## Mean nearest-neighbour distance, formation energy and density of crystals of space group P3m1: calculated values

This table holds calculated mean nearest-neighbour distance, formation energy and density for 13 crystals of space group P3m1. The calculations used r2SCAN+D3(BJ) and were run in VASP. The mean atomic mass column is derived from the formulas, not from the calculations.

```
crystal	mean nearest-neighbour distance (Å)	mean atomic mass (u)	formation energy (eV/atom)	density (g/cm³)
ZnSiN2	1.77	30.37	-0.7051	4.87
In3B5N8	1.80	31.91	0.0799	4.67
Al3SbP2	2.40	44.11	-0.4727	3.19
Al2In2SbN3	2.07	55.92	-0.6359	5.68
Nb2Mo2SeS7	2.45	56.76	-1.0987	4.98
Al8Te4Se3S	2.53	62.20	-0.5994	3.76
TaWMoS6	2.42	72.57	-1.0842	6.59
NbW3SeS7	2.43	78.98	-0.9922	7.06
BaHg2SnO5	2.35	81.91	-1.0542	9.43
GeTeSe	2.65	93.07	-0.0133	6.06
Y2Bi2AsCl	2.96	117.69	-0.8334	6.56
TaPt2Te3Se3	2.62	132.31	-0.4565	9.07
Bi8PSe3	3.00	161.64	-0.0592	9.02
```

At the top of the mean nearest-neighbour distance range is Bi8PSe3 with 3.00 Å, and at the bottom is ZnSiN2 with 1.77 Å. Crystals with a larger mean nearest-neighbour distance mostly have a higher mean atomic mass as well. Against this trend, Nb2Mo2SeS7 has a mean atomic mass of 56.76 u, which is lower than the 81.91 u of BaHg2SnO5, although its mean nearest-neighbour distance of 2.45 Å is larger than the 2.35 Å of BaHg2SnO5.